**Volume per atom and Debye temperature of crystals that contain selenium: Calculated Values**

This table covers 14 crystals that contain selenium. Their volume per atom and Debye temperature come from PET-OMat-S calculations run in UPET 0.3.1.

| crystal | structure | volume per atom (Å³) | elastic Debye temperature (K) |
|---|---|---|---|
| TaBiSe4 | Cm | 29.79 | 114.4 |
| NaAgBi2P4Se12 | P1 | 28.20 | 133.8 |
| LiAgSe | P2_1 | 19.23 | 148.5 |
| Ag2HgSiTeSe3 | Cm | 28.08 | 169.7 |
| Mg2Cd2Te3Se | C2 | 33.50 | 175.3 |
| Pb3SeS2 | P2/m | 28.08 | 198.6 |
| Cd12Te2SeS9 | P31m | 28.01 | 199.6 |
| Zn7HgTe7Se | Pm | 29.67 | 202.0 |
| InTlCu2Se2S2 | C2 | 24.10 | 218.2 |
| La4Se3S | Pm-3m | 27.71 | 224.3 |
| Na7LiSe4 | P-43m | 25.76 | 253.4 |
| Mg3Sn2PbSe6 | C2/m | 24.85 | 254.3 |
| Cu6SeS5 | Cm | 17.43 | 276.5 |
| MgBe3SeS3 | R3m | 17.13 | 486.4 |

Mg2Cd2Te3Se has the largest volume per atom, 33.50 Å³, while MgBe3SeS3 has the smallest, 17.13 Å³. Crystals with a higher Debye temperature mostly have a smaller volume per atom. Zn7HgTe7Se and LiAgSe run against this tendency: Zn7HgTe7Se has the higher Debye temperature (202.0 K against 148.5 K), yet its volume per atom is larger, 29.67 Å³ against 19.23 Å³.

Whether every one of these crystals can be made is not settled by such calculations. Some are known only on paper.